# Mean nearest-neighbour distance and formation energy of crystals of three elements

LDA calculations with SIESTA were performed for 8 crystals of three elements, and the resulting mean nearest-neighbour distance and formation energy are given in the table. The mean atomic mass column is determined by the formula of each crystal, not by the calculations.

\begin{tabular}{lrrr}
\hline
crystal & mean nearest-neighbour distance (Å) & mean atomic mass (u) & formation energy (eV/atom) \\
\hline
NbBiTe4 (P-6m2) & 2.97 & 135 & -0.1421 \\
HfVW (Imma) & 2.73 & 138 & -0.1145 \\
Cu2SeI2 (Pmmm) & 2.43 & 92 & -0.1216 \\
AlBiO3 (R3m) & 1.95 & 57 & -2.4775 \\
NaSnP (P6\_3mc) & 2.70 & 58 & -0.3129 \\
HfSiO4 (Ima2) & 1.71 & 45 & -3.2662 \\
InAuSe2 (R-3m) & 2.77 & 117 & -0.2118 \\
BeSiAs2 (R3m) & 2.25 & 47 & -0.1267 \\
\hline
\end{tabular}

The upper end of the mean nearest-neighbour distance range is occupied by NbBiTe4 (2.97 Å) and the lower end by HfSiO4 (1.71 Å). As a general tendency, crystals whose mean nearest-neighbour distance is larger also have a higher mean atomic mass. This tendency is not followed by NbBiTe4 and HfVW. Although the mean nearest-neighbour distance of NbBiTe4 is larger (2.97 Å against 2.73 Å), its mean atomic mass of 135 u is lower than the 138 u of HfVW.